# Minimum direct gaps of crystals of space group Fd-3m

This table contains calculated values of the minimum direct gaps for 9 crystals of space group Fd-3m. The calculations were made with LDA in GPAW 26.7.0. Structures relaxed beforehand with PBEsol were used. Mean atomic masses are taken from the chemical formula and are not results of the calculations.

| crystal | minimum direct gap (eV) | mean atomic mass (u) |
|---|---|---|
| Si3N4 | 3.29 | 20.0 |
| La2Sn2O7 | 2.80 | 57.0 |
| RbAlO2 | 3.24 | 36.1 |
| Lu2Zr2O7 | 2.23 | 58.6 |
| CsAlO2 | 4.36 | 48.0 |
| Ge3N4 | 2.08 | 39.1 |
| AlTlO2 | 2.35 | 65.8 |
| NaAlO2 | 1.31 | 20.5 |
| Lu2Ti2O7 | 2.58 | 50.7 |

A minimum direct gap of 4.36 eV is calculated for CsAlO2, the largest value in the table. The smallest, 1.31 eV, belongs to NaAlO2. No clear relation between the mean atomic mass and the minimum direct gap is seen in this table.